Computed Young's modulus and mean nearest-neighbour distance of crystals of space group Pmm2

The table below contains 7 crystals of space group Pmm2. For each of them it gives the Young's modulus and mean nearest-neighbour distance, which were calculated with LDA using VASP.

| crystal | Young's modulus (GPa) | mean nearest-neighbour distance (Å) |
|---|---|---|
| BaZr2PbO6 | 197 | 2.1698 |
| TaNbN2 | 610 | 2.1986 |
| AlGaIn2Sb4 | 66 | 2.6836 |
| CdSnTeSe | 54 | 2.8014 |
| AlGa3SbAs3 | 101 | 2.4671 |
| BaSrTiSnO6 | 247 | 2.0996 |
| NiAg5Sn2 | 92 | 2.7711 |

CdSnTeSe has the largest mean nearest-neighbour distance in this set, 2.8014 Å, while BaSrTiSnO6 has the smallest, 2.0996 Å. As a general tendency, the mean nearest-neighbour distance is smaller where the Young's modulus is higher. Not every pair follows the trend. TaNbN2, whose Young's modulus is higher than that of BaZr2PbO6 (610 GPa versus 197 GPa), has a mean nearest-neighbour distance of 2.1986 Å, which is larger than the 2.1698 Å found for BaZr2PbO6.